## Density, volume per atom and elastic constant C12 computed for crystals of four elements

We calculated the density, volume per atom and elastic constant C12 of 13 crystals of four elements with SevenNet-0, using SevenNet 0.13.0, and the results are collected in the following table.

| crystal | structure | density (g/cm³) | volume per atom (Å³) | C12 (GPa) |
|---|---|---|---|---|
| NbCr2CN2 | P3m1 | 6.805 | 9.6 | 258 |
| TiTaCN | P-6m2 | 9.786 | 10.8 | 160 |
| Fe2Co3Ni2Pt7 | P4mm | 15.518 | 13.5 | 162 |
| Al3NiPtRh | P3m1 | 8.940 | 13.5 | 146 |
| Al4NiAgRu2 | R-3m | 7.164 | 13.8 | 155 |
| Nb2Al5Cu2Rh5 | P4mm | 8.123 | 14.1 | 161 |
| Ce2YScO6 | P3m1 | 6.017 | 14.1 | 148 |
| ZrHfGe2O6 | R3m | 5.816 | 14.6 | 100 |
| ZrHfSeC | R3m | 9.138 | 16.4 | 72 |
| Ca3BPO3 | P6_3/mmc | 2.604 | 16.7 | 44 |
| Sr2TiN2Cl2 | I4/mmm | 4.136 | 18.5 | 67 |
| CsNaPb2F6 | R3 | 5.475 | 20.8 | 27 |
| LaLuPCl | R3m | 6.503 | 24.3 | 43 |

The highest elastic constant C12 in the table is that of NbCr2CN2, at 258 GPa, whereas CsNaPb2F6, at 27 GPa, has the lowest. In general, a higher elastic constant C12 is accompanied by a smaller volume per atom. Not all crystals follow this pattern. The elastic constant C12 is higher for Nb2Al5Cu2Rh5 (161 GPa) than for Al3NiPtRh (146 GPa), whereas the volume per atom of Nb2Al5Cu2Rh5 (14.1 Å³) is larger than that of Al3NiPtRh (13.5 Å³). Averaged over the 3 crystals that contain carbon, the elastic constant C12 is 163 GPa, and over the others 105 GPa.